## Crystals that contain silicon: calculated bulk modulus and mean nearest-neighbour distance

For 14 crystals that contain silicon, the table shows the bulk modulus and mean nearest-neighbour distance. These were obtained from MACE-MPA-0 calculations in MACE 0.3.16. The column with the mean atomic mass is not a computed result. It is derived from the formula.

| crystal | mean atomic mass (u) | bulk modulus (GPa) | mean nearest-neighbour distance (Å) |
|---|---|---|---|
| SiSnN2O (Cc) | 38.2 | 70 | 1.7495 |
| Zn4Si3GeN8 (P1) | 33.2 | 185 | 1.8414 |
| Ni3PtSi3Ge (Pm) | 66.0 | 158 | 2.3417 |
| Co2IrRuSi8 (Cmmm) | 53.0 | 169 | 2.3529 |
| Cr2MoSi (Ama2) | 57.0 | 241 | 2.3726 |
| Co2Pt2SiGe3 (Pm) | 94.3 | 156 | 2.3984 |
| Pd3PtSi4 (Amm2) | 78.3 | 161 | 2.4466 |
| Si7Sn3 (R3m) | 55.3 | 75 | 2.4776 |
| Zr2TiNiSi4 (Pm) | 50.2 | 129 | 2.4895 |
| Si4Ge3Sn3 (Imm2) | 68.6 | 64 | 2.4915 |
| ZrVMoSi6 (P2) | 45.2 | 181 | 2.5319 |
| Zr3HfSi3Ge (Pm) | 76.1 | 145 | 2.6059 |
| W2Mo2Si5Ge3 (Pm) | 76.5 | 226 | 2.6114 |
| ScPdSi (P-62m) | 59.8 | 122 | 2.6256 |

In this table, the mean nearest-neighbour distance and the bulk modulus show no clear relation. Among the crystals, 3 contain tin. Their mean bulk modulus is 70 GPa, against 170 GPa for the rest.

Whether each crystal can be made is not settled by such calculations. Some of them exist only on paper.